**Crystals that contain antimony: calculated density and volume per atom**

The following table summarizes calculated density and volume per atom for 16 crystals that contain antimony. The calculations employed PBE as implemented in VASP. The mean atomic mass listed in the table is derived from the composition rather than from the calculations.

\begin{tabular}{lrrr}
\hline
crystal & density (g/cm³) & volume per atom (Å³) & mean atomic mass (u) \\
\hline
Sr2TaSbO6 (P4/mmm) & 6.43 & 14.8 & 57 \\
Ga8SbAsP6 (Cm) & 4.39 & 22.2 & 59 \\
AlGa3SbAsP2 (R3m) & 4.33 & 23.7 & 62 \\
Cs3SbAsCl9 (P3m1) & 3.17 & 34.3 & 65 \\
Al3Ga3SbAs5 (P3m1) & 4.40 & 24.8 & 66 \\
Al3Ga4Sb3As4 (R3m) & 4.60 & 26.4 & 73 \\
AlGa6Sb2As5 (Cm) & 4.95 & 25.5 & 76 \\
Al4InSb4As (R3m) & 4.34 & 30.0 & 78 \\
InNi2Sb (P2\_1) & 8.72 & 16.8 & 88 \\
In4SbAsP2 (C2) & 5.04 & 29.6 & 90 \\
CaZnCdSb2 (P3m1) & 5.47 & 28.0 & 92 \\
SrZn2Sb2 (P-4m2) & 5.53 & 27.8 & 92 \\
AlIn4Sb2As3 (C2) & 5.13 & 30.9 & 95 \\
K2AuSb (Cmcm) & 4.69 & 35.2 & 99 \\
GaIn5Sb4P2 (Cm) & 5.17 & 31.9 & 99 \\
CsK3Hg4Sb4 (P2/m) & 5.61 & 38.0 & 128 \\
\hline
\end{tabular}

Among the crystals considered, CsK3Hg4Sb4 has the largest volume per atom (38.0 Å³), while Sr2TaSbO6 has the smallest (14.8 Å³). Crystals with a larger volume per atom tend to have a higher mean atomic mass. This tendency is not without exceptions. Although Cs3SbAsCl9 has the larger volume per atom (34.3 Å³ against 27.8 Å³ for SrZn2Sb2), its mean atomic mass of 65 u is lower than that of SrZn2Sb2, 92 u.